**Crystals that contain ruthenium: net spin moments per atom**

I calculated the net spin moments per atom of 14 crystals that contain ruthenium with LAK, using VASP 6.6.1, and collected the results in the table below. The geometries were relaxed with PBEsol in a separate step before I ran these calculations. The column with the mean atomic mass comes from the formulas, not from the calculations.

| crystal | structure | mean atomic mass (u) | net moment per atom (μB) |
|---|---|---|---|
| AgRu | Cmmm | 104.5 | 0.75 |
| CoRhRu | P3m1 | 87.6 | 0.80 |
| Co4Rh3Ru5 | C2 | 87.5 | 0.67 |
| PdRuSi | P-62m | 78.5 | 0.27 |
| MnCoRu2Ge2 | P3m1 | 76.9 | 0.75 |
| Co2Ru | CdI2 type | 73.0 | 1.63 |
| Al6Co2Pt2RhRu | I4mm | 72.8 | 0.10 |
| BaRu2PbO6 | I-42m | 64.3 | 0.40 |
| BaRu2PbO6 | P4_2/mcm | 64.3 | 0.41 |
| La2AlRuO6 | Fm-3m | 50.2 | 0.10 |
| Sr2RuSnO6 | P4/mbm | 49.1 | 0.20 |
| Sr2RuSnO6 | P4/mcc | 49.1 | 0.20 |
| Sr2ZrRuO6 | I4/m | 46.4 | 0.20 |
| Na4IrRuO6 | C2 | 40.1 | 0.25 |

On the whole, a higher mean atomic mass goes with a larger net spin moment per atom in this table. This does not hold for Al6Co2Pt2RhRu and Na4IrRuO6: Al6Co2Pt2RhRu has the higher mean atomic mass of the two, 72.8 u against 40.1 u, and still the smaller net spin moment per atom, 0.10 μB against 0.25 μB. Co4Rh3Ru5 and Co2Ru also go against the tendency. Co4Rh3Ru5 has the higher mean atomic mass (87.5 u against 73.0 u), yet its net spin moment per atom of 0.67 μB is smaller than that of Co2Ru, which is 1.63 μB.